Crystals that contain gallium: band gaps

The table lists band gaps for 9 crystals that contain gallium, calculated with G0W0@HSE06 in VASP. The geometries were taken from a previous relaxation with HSE06. The column for mean atomic mass is computed from the formula alone. Some of these crystals exist only on paper, and calculations of this kind cannot show whether all of them can be made.

| crystal | structure | band gap (eV) | mean atomic mass (u) |
|---|---|---|---|
| Ga2TeSe | Ima2 | 0.7 | 87 |
| Ga4InSb4P | I-4 | 1.1 | 91 |
| GaAuS2 | I-42d | 1.1 | 83 |
| GaBAsP | Pmm2 | 1.1 | 47 |
| GaInAg2TeSe3 | P1 | 1.3 | 96 |
| AgGaS2 | P3m1 | 2.1 | 60 |
| AlGaAsP | Pmm2 | 2.2 | 51 |
| GaN | wurtzite | 3.8 | 42 |
| ScAlGa2O6 | C2/m | 4.3 | 31 |

Band gap and mean atomic mass tend to move in opposite directions here. Crystals with a larger band gap mostly show a lower mean atomic mass. Compared with Ga2TeSe, GaInAg2TeSe3 has a larger band gap (1.3 eV against 0.7 eV) but a higher mean atomic mass (96 u against 87 u), contrary to the tendency. The largest band gap in the table belongs to ScAlGa2O6 (4.3 eV), the smallest to Ga2TeSe (0.7 eV).